**Calculated density of states near the Fermi level, formation energy and density of crystals of space group R-3m**

This table holds the density of states near the Fermi level, formation energy and density that I calculated for 12 crystals of space group R-3m. The calculations were done with r2SCAN+rVV10 in VASP.

| crystal | DOS within 0.2 eV of the Fermi level (states/eV per atom) | formation energy (eV/atom) | density (g/cm³) |
|---|---|---|---|
| NaAl2As2 | 0.174 | -0.3483 | 3.4 |
| Lu2Al3Fe | 0.675 | -0.4498 | 7.4 |
| Ti3C2 | 0.520 | -0.9033 | 4.6 |
| MgHfSb2 | 0.243 | -0.4414 | 7.3 |
| Sn3Te4 | 0.195 | -0.2176 | 6.2 |
| Mo2SiC | 0.694 | -0.0665 | 7.5 |
| In2GeTe4 | 0.188 | -0.2707 | 6.4 |
| MgHfBi2 | 0.284 | -0.1442 | 9.5 |
| TaS2 | 0.492 | -1.2410 | 6.8 |
| AuO2 | 0.730 | 0.1809 | 10.3 |
| Ta3Sb2 | 0.543 | -0.0801 | 12.4 |
| In4Te3 | 0.455 | -0.3447 | 6.6 |

Of all the crystals, AuO2 has the highest density of states near the Fermi level, at 0.730 states/eV per atom, and NaAl2As2 has the lowest, at 0.174 states/eV per atom. In most cases I see a higher density of states near the Fermi level go along with a higher density. An exception is MgHfSb2: its density (7.3 g/cm³) is higher than that of Ti3C2 (4.6 g/cm³), yet its density of states near the Fermi level (0.243 states/eV per atom) is lower than that of Ti3C2 (0.520 states/eV per atom). I separated the 3 crystals that contain tellurium from the rest. Their mean density of states near the Fermi level is 0.279 states/eV per atom, that of the rest 0.484 states/eV per atom.